PBEsol calculations in Quantum ESPRESSO gave the mean nearest-neighbour distance and band gap listed here for 10 films that contain gallium.

```
crystal            crystal structure                    film  mean nearest-neighbour distance (Å)  band gap (eV)
Li2GaPTe(110)                 P4/mmm                   5.0 Å                               2.5289           0.00
GaIn2As3(100)                  I-4m2                   6.3 Å                               2.5524           0.21
Li2GaPd(110)                   F-43m                  10.6 Å                               2.5315           0.00
AlGaAsN(11-20)                   R3m                   7.0 Å                               2.0218           0.80
GaInAsN(11-20)                  P3m1                   7.5 Å                               2.0731           0.57
ZnGaTlO4(11-20)                  R3m                   6.8 Å                               1.9532           0.63
AlGaBP3(010)                    Imm2                   3.6 Å                               2.1008           1.22
AlGa3In2N6(10-10)               P31m                  14.8 Å                               1.9361           1.24
Ga5B2N7(110)                       –  11 Å, B at the surface                               1.7705           1.31
Sc3Ga2N5(110)                 I4/mmm                   8.8 Å                               2.1216           0.74
```

The mean nearest-neighbour distance is largest for GaIn2As3(100), at 2.5524 Å, and smallest for Ga5B2N7(110), at 1.7705 Å. Crystals with a larger band gap mostly have a smaller mean nearest-neighbour distance. AlGaBP3(010) goes against this: its band gap is larger than that of ZnGaTlO4(11-20) (1.22 eV against 0.63 eV), yet its mean nearest-neighbour distance is larger (2.1008 Å against 1.9532 Å).